## Table of maximum zone-centre phonon frequency without LO shift and Debye temperature for crystals of space group Pmmm that contain germanium

The table lists maximum zone-centre phonon frequency without LO shift and Debye temperature for 10 crystals of space group Pmmm that contain germanium, calculated at the PET-OMat-S level with UPET 0.3.1. Unlike the other columns, the mean atomic mass follows directly from the formula.

```
crystal,"max. phonon at Γ, no LO shift (cm⁻¹)",mean atomic mass (u),elastic Debye temperature (K)
Al3Co4Ge,369.2,48.66,459
Ti2V2Si3Ge,414.1,44.31,427
Ti3NbSi2Ge2,357.0,54.74,357
Ta4Si3Ge,379.8,110.09,342
V2GeSn,321.6,73.31,341
Ta2SiGe,334.4,115.65,327
Ta3Ge5,260.1,113.25,308
W2SiGe,318.3,117.10,288
V2GePb,296.6,95.43,272
CsGeI2Cl,130.7,98.96,141
```

As a rule, though not strictly, Debye temperatures and maximum zone-centre phonon frequencies without LO shift rise together in this table. Al3Co4Ge and Ti2V2Si3Ge go against this tendency: Al3Co4Ge has the higher Debye temperature (459 K against 427 K), yet its maximum zone-centre phonon frequency without LO shift is lower (369.2 cm⁻¹ against 414.1 cm⁻¹). The Debye temperature ranges from 141 K for CsGeI2Cl to 459 K for Al3Co4Ge.